# Calculated values of density of states near the Fermi level, surface energy and mean nearest-neighbour distance for films with (010) faces

The following table collects the calculated density of states near the Fermi level, surface energy and mean nearest-neighbour distance of 11 films with (010) faces. The calculations were carried out in the unnamed plane-wave code at the r2SCAN level.

| crystal | crystal structure | film | DOS within 0.2 eV of the Fermi level (states/eV per atom) | surface energy (J/m²) | mean nearest-neighbour distance (Å) |
|---|---|---|---|---|---|
| TiPtSi2(010) | Pmc2_1 | 9.4 Å | 0.487 | 1.4 | 2.400 |
| HfVSi4(010) | Amm2 | 7.1 Å | 0.354 | 1.7 | 2.463 |
| TiNbO4(010) | Cmmm | 3.4 Å | 0.357 | 1.1 | 1.942 |
| Cu2SnTe3(010) | Imm2 | 12.9 Å | 0.063 | 0.3 | 2.574 |
| ZrPtSi2(010) | Pmn2_1 | 11.5 Å | 0.363 | 1.9 | 2.500 |
| TaNb(010) | Cmmm | 9.3 Å | 1.268 | 2.4 | 2.772 |
| TiAl(010) | C2/m | 10.2 Å | 0.653 | 2.0 | 2.696 |
| VW3(010) | Cmmm | 8.9 Å | 0.766 | 3.4 | 2.644 |
| Mg3ZnIn2(010) | P-62m | 14.9 Å | 0.350 | 0.6 | 2.959 |
| Ni3Sn3Bi(010) | Cm | 8.2 Å | 0.638 | 1.0 | 2.566 |
| TiNbCN(010) | C2/m | 6.1 Å | 0.427 | 3.1 | 2.044 |

The density of states near the Fermi level and the surface energy tend to rise together across the table. A counterexample is provided by Ni3Sn3Bi(010) and HfVSi4(010). The density of states near the Fermi level is 0.638 states/eV per atom for Ni3Sn3Bi(010) and 0.354 states/eV per atom for HfVSi4(010), so that of Ni3Sn3Bi(010) is higher. The surface energy is 1.0 J/m² for Ni3Sn3Bi(010) and 1.7 J/m² for HfVSi4(010), so that of Ni3Sn3Bi(010) is lower. The tendency is also violated by TiPtSi2(010) relative to ZrPtSi2(010). With 0.487 states/eV per atom, the density of states near the Fermi level of TiPtSi2(010) is higher than the 0.363 states/eV per atom of ZrPtSi2(010), whereas the surface energy of TiPtSi2(010) is lower, at 1.4 J/m² against 1.9 J/m². The highest surface energy in the table belongs to VW3(010), with 3.4 J/m², and the lowest to Cu2SnTe3(010), with 0.3 J/m².